Crystals of space group I4mm: elastic constant C11, volume per atom, elastic constant C33 and formation energy

Below are 7 crystals of space group I4mm. The elastic constant C11, volume per atom, elastic constant C33 and formation energy shown for them are PET-OMat-S results from UPET 0.3.1.

```
crystal    C11 (GPa)  volume per atom (Å³)  C33 (GPa)  formation energy (eV/atom)
GaAuSn         63.09                 21.37      78.92                     -0.0620
Al3NiCu       142.49                 13.49     122.27                     -0.3037
CoPdRuSi6     186.54                 14.71     175.36                     -0.3346
CoNiRuSi6     196.33                 13.79     199.59                     -0.3761
CoPtRuSi6     212.83                 14.75     199.28                     -0.4069
ZrHfCrN3      421.54                 11.12     399.91                     -1.3416
ZrTi2CN2      464.85                 10.79     436.42                     -1.4821
```

In the table, ZrTi2CN2 has the highest elastic constant C11. That value is 464.85 GPa. At the other end sits GaAuSn, with 63.09 GPa. Line the crystals up by elastic constant C11. Read that line backwards and you have them ordered by formation energy.